Using SIESTA at the LDA level, we calculated the minimum direct gap and ionisation energy of 8 films with (11-20) faces that contain tin. The results are tabulated below. Before these calculations, all structures had been relaxed with PBEsol.

| crystal | crystal structure | film | minimum direct gap (eV) | ionisation energy (eV) |
|---|---|---|---|---|
| Ge3Sn(11-20) | R3m | 8.3 Å, H-capped | 0.90 | 4.50 |
| GeSnSeS(11-20) | R3m | 8.0 Å | 0.84 | 4.88 |
| GeSn(11-20) | R-3m | 6.5 Å, H-capped | 0.99 | 4.75 |
| Si3SnC4(11-20) | P3m1 | 8.0 Å | 0.35 | 5.10 |
| Si3Sn(11-20) | P3m1 | 8.0 Å, H-capped | 1.92 | 4.84 |
| Sn5Se4S(11-20) | R-3m | 8.4 Å | 0.78 | 4.73 |
| Si3Ge2Sn(11-20) | P3m1 | 8.0 Å, H-capped | 1.12 | 4.64 |
| Si2GeSn(11-20) | R3m | 6.1 Å, H-capped | 1.41 | 4.81 |

In this table, the ionisation energy and the minimum direct gap show no clear relationship.